Outward shift of the neighbours, maximum shift of a host atom and defect formation energy of point defects in crystals that contain iodine

Logged here are 7 point defects in crystals that contain iodine with their outward shift of the neighbours, maximum shift of a host atom and defect formation energy, computed at the PET-MAD-S 1.6 level using UPET.

\begin{tabular}{lrrrrr}
\hline
crystal & crystal structure & defect & mean outward shift of neighbours (Å) & max. shift of a host atom (Å) & defect formation energy (eV) \\
\hline
CuI & zinc blende & I vacancy, cell of 31 atoms & 2.4 & 2.39 & 2.002 \\
ScCu2IN2 & P-6m2 & Sc vacancy, cell of 23 atoms & 0.2 & 0.56 & 4.813 \\
MgCuPI & Pmm2 & Cu-on-P antisite, cell of 32 atoms & 0.1 & 1.50 & 1.571 \\
SrI2 & fluorite & Sr vacancy, cell of 23 atoms & 0.1 & 0.10 & 6.988 \\
La2Al2I & P6\_3/mmc & La vacancy, cell of 39 atoms & 0.0 & 0.05 & 2.330 \\
Au2S3I & R-3m & I vacancy, cell of 23 atoms & 0.0 & 0.04 & -0.033 \\
Ca2MgCdI2N2 & Cmm2 & Mg-on-Cd antisite, cell of 32 atoms & -0.2 & 0.17 & -1.315 \\
\hline
\end{tabular}

Where the maximum shift of a host atom is larger, the outward shift of the neighbours is mostly larger as well, though not in every case. The Mg-on-Cd antisite in Ca2MgCdI2N2 goes against this: its maximum shift of a host atom is larger than that of the La vacancy in La2Al2I (0.17 Å against 0.05 Å), yet its outward shift of the neighbours is smaller (−0.2 Å against 0.0 Å). Outward shift of the neighbours runs from −0.2 Å for the Mg-on-Cd antisite in Ca2MgCdI2N2 up to 2.4 Å for the I vacancy in CuI. Mean outward shift of the neighbours: 0.9 Å for the 3 crystals that contain copper, 0.0 Å for all the others.

Defect energies are given for neutral defects, with atoms exchanged with the pure elements.